This entry covers 8 crystals of three elements. Their bulk modulus, band gap and shear modulus come from vdW-DF-cx calculations run in SIESTA.

```
crystal            bulk modulus (GPa)  band gap (eV)  shear modulus (GPa)
MgSc3C (Pm-3m)                  87.11           0.00                 49.7
SnSeS (P2/m)                    39.24           0.50                 22.8
NaLi2As (Heusler)               31.19           1.20                 22.7
Zn2NiCu (Pmmm)                 151.11           0.00                 39.3
LiIn2Pt (Heusler)               87.05           0.00                 29.6
Al3SbAs2 (P3m1)                 62.75           0.73                 34.8
LaYCl6 (P-6)                    42.04           3.90                 21.0
LiIn2Ir (Heusler)              111.64           0.00                 39.2
```

Crystals with a higher shear modulus mostly have a higher bulk modulus as well. MgSc3C does not fit this tendency. Its shear modulus is higher than that of Zn2NiCu (49.7 GPa against 39.3 GPa), yet its bulk modulus is lower (87.11 GPa against 151.11 GPa). MgSc3C has the highest shear modulus in the table, at 49.7 GPa, and LaYCl6 the lowest, at 21.0 GPa.